All values in the table are calculated results: the volume per atom, shear modulus and bulk modulus of 10 crystals that contain selenium, obtained with SevenNet-l3i5 in SevenNet.

| crystal | structure | volume per atom (Å³) | shear modulus (GPa) | bulk modulus (GPa) |
|---|---|---|---|---|
| Pb3TeSeS | P3m1 | 30.74 | 21.5 | 44 |
| Te3Se | Im-3m | 29.85 | 8.7 | 58 |
| GeSb2Te2Se2 | R-3m | 27.89 | 12.3 | 49 |
| Zn3CdTe2SeS | Amm2 | 27.18 | 18.4 | 50 |
| Si4Se7S | C2 | 26.98 | 13.4 | 18 |
| Cd4Te2SeS | P4/mmm | 25.66 | 23.5 | 58 |
| Zn4TeSe2S | I-42m | 24.07 | 21.5 | 58 |
| La8SeS7O4 | Pm | 23.38 | 25.1 | 56 |
| AlCuSe2 | R-3m | 22.51 | 17.9 | 62 |
| BeCdSeS | Pmm2 | 21.43 | 24.0 | 63 |

When we compare the volume per atom with the bulk modulus, we see that a larger volume per atom usually comes with a lower bulk modulus. This does not hold for Te3Se and Si4Se7S, though: the volume per atom of Te3Se is larger (29.85 Å³ compared with 26.98 Å³), yet its bulk modulus is higher than that of Si4Se7S (58 GPa compared with 18 GPa).